### Band gaps across crystals that contain barium

Listed are 13 crystals that contain barium with their band gaps, as calculated with LDA in FLEUR MaX-R8.1. Structural relaxation preceded these calculations and was done with r2SCAN. The mean atomic mass is derived from the formula rather than computed.

```
crystal             band gap (eV)  mean atomic mass (u)
Ba2SrTi3O9 (Cmmm)           1.728                    43
Ba2TiSnO6 (Fm-3m)           2.889                    54
Ba2ZrSnO6 (P4/mmm)          2.205                    58
Ba2GeO4 (I4/mmm)            2.427                    59
Ba2SnO4 (I4/mmm)            2.661                    65
BaWS4 (I4_1/a)              1.412                    75
Ba2NCl (R-3m)               0.939                    81
BaMg2Sb2 (I4/mmm)           0.386                    86
BaNa2SiTe4 (I-42m)          0.978                    90
Ba3PN (Pm-3m)               0.000                    91
BaSrTe2 (R-3m)              1.545                   120
BaCd2Sb2 (P-3m1)            0.000                   121
BaAu2Sn2 (P4/nmm)           0.000                   154
```

The 5 crystals that contain oxygen have a mean band gap of 2.382 eV, the others one of 0.657 eV. The band gap and the mean atomic mass largely run against each other: a larger band gap usually comes with a lower mean atomic mass. Against this tendency, Ba2SnO4 has a larger band gap than Ba2SrTi3O9 (2.661 eV against 1.728 eV) and still a higher mean atomic mass (65 u against 43 u).